# Band gaps for a set of crystals of two elements

This table gives calculated values of band gaps for 11 crystals of two elements. The calculations were done with HSE06 in VASP. The crystal structures used here had already been relaxed with rev-vdW-DF2, which is a different method. Only the mean atomic mass column was not calculated in this way: it is taken from the formula.

| crystal | structure | mean atomic mass (u) | band gap (eV) |
|---|---|---|---|
| CoCl3 | P6_3/mcm | 41.32 | 2.97 |
| NiO2 | P-3m1 | 30.23 | 2.18 |
| CrBr2 | P-1 | 70.60 | 2.91 |
| MgO | P4/mmm | 20.15 | 3.32 |
| FeTe | NiAs type | 91.72 | 0.00 |
| PtSe2 | CdI2 type | 117.67 | 0.00 |
| MnTe2 | CdI2 type | 103.38 | 0.00 |
| MnBr2 | C2/m | 71.58 | 4.36 |
| HfSe2 | CdI2 type | 112.14 | 1.04 |
| GeSe | NiAs type | 75.80 | 0.00 |
| MoSe3 | Pnma | 83.22 | 0.53 |

Splitting the table in two is useful here: the 4 crystals that contain selenium average 0.39 eV in band gap, and the others average 2.25 eV. There is a tendency here: the larger the band gap, the lower the mean atomic mass. It does not hold for every pair. Compared with GeSe, HfSe2 has the larger band gap (1.04 eV against 0.00 eV), yet its mean atomic mass of 112.14 u is higher than the 75.80 u of GeSe. Comparing MnBr2 with NiO2 gives another counter-example. Of the two, MnBr2 has the larger band gap, 4.36 eV rather than 2.18 eV, and yet the mean atomic mass of MnBr2, 71.58 u, is higher than the 30.23 u found for NiO2.